The table below lists the distance to the site's neighbours and maximum atomic spin moment of 13 point defects in crystals that contain platinum, as calculated with PBEsol in VASP.

| crystal | crystal structure | defect | mean distance to neighbours (Å) | max. spin moment of an atom (μB) |
|---|---|---|---|---|
| FeNiPdPt | Pmmm | 12.5% Al | 2.623 | 3.09 |
| Fe2PdPt | Cmmm | 25% Au | 2.687 | 2.87 |
| Fe3CoNiPt | P4mm | 8.33% Al | 2.589 | 2.76 |
| FeNi3Pt2 | P4/mmm | 12.5% Ag | 2.650 | 2.73 |
| Fe6Co2Ni3Pt | Amm2 | 8.33% Ru | 2.540 | 2.56 |
| PtRh | R-3m | 25% Ni | 2.690 | 0.90 |
| VPtSi | half-Heusler | 25% Al | 2.534 | 0.78 |
| Ni2Pt | P-3m1 | 5.56% Ag, −3% biaxial strain in the (0001) plane | 2.603 | 0.70 |
| NiPt3 | Cu3Au type | 16.7% Zn | 2.687 | 0.60 |
| Cs2PtF6 | Fm-3m | 4.17% O | 1.858 | 0.49 |
| Pt3Se5S | – | N-doped, sheet, cell of 36 atoms | 2.087 | 0.49 |
| Rb2PtCl6 | Fm-3m | 16.7% Se | 2.414 | 0.49 |
| CoPtO2 | R-3m | Ag-doped, cell of 28 atoms | 2.104 | 0.43 |

The table shows a tendency for distance to the site's neighbours and maximum atomic spin moment to increase together, though not without exceptions. This does not hold for NiPt3 with 16.7% Zn and Fe3CoNiPt with 8.33% Al. The distance to the site's neighbours is 2.687 Å for NiPt3 with 16.7% Zn and 2.589 Å for Fe3CoNiPt with 8.33% Al, while the maximum atomic spin moment is 0.60 μB and 2.76 μB, so the maximum atomic spin moment of NiPt3 with 16.7% Zn is smaller. The values of distance to the site's neighbours are bounded by those of PtRh with 25% Ni and Cs2PtF6 with 4.17% O, at 2.690 Å and 1.858 Å respectively.